Listed below are the maximum gap near the Fermi level and substitution energy of 11 potassium-doped crystals. None of the values is taken from experiment: each was calculated with PBEsol, with VASP used for the runs.

| crystal | crystal structure | defect | max. gap near the Fermi level (eV) | substitution energy (eV) |
|---|---|---|---|---|
| CsRb3H4 | Pm-3m | K-doped, cell of 32 atoms | 2.38 | -0.12 |
| Rb3CuO2 | P2_1/c | K-doped, cell of 24 atoms | 1.51 | -0.05 |
| CsF | rock salt | K-doped, cell of 32 atoms | 5.35 | 0.07 |
| CsRbH2 | P4/mmm | K-doped, cell of 32 atoms | 2.10 | 0.15 |
| Cs2NaLaCl6 | Fm-3m | K-doped, cell of 40 atoms | 4.90 | 0.16 |
| Rb2SnCl6 | Fm-3m | K-doped, cell of 36 atoms | 2.44 | 0.17 |
| BaSrCa2Sn2 | Pmn2_1 | K-doped, cell of 24 atoms | 0.22 | 1.51 |
| SrB4S7 | Pmn2_1 | K-doped, cell of 48 atoms | 2.60 | 3.11 |
| Ba2HfTiO6 | Fm-3m | K-doped, cell of 40 atoms | 2.46 | 4.18 |
| BaSrTi2O6 | Cm | K-doped, cell of 40 atoms | 2.04 | 4.32 |
| Ba3CdF8 | Pm | K-doped, cell of 24 atoms | 4.95 | 6.06 |

The largest maximum gap near the Fermi level in the table is found for K-doped CsF, at 5.35 eV, and the smallest maximum gap near the Fermi level for K-doped BaSrCa2Sn2, at 0.22 eV. For the crystals listed here, the substitution energy cannot be predicted from the maximum gap near the Fermi level in any clear way. The table may be divided into the 3 crystals that contain strontium and the others. The mean maximum gap near the Fermi level is 1.62 eV in the first group and 3.26 eV in the second. All defects are taken as neutral. Their energies refer to atoms exchanged with the pure elements.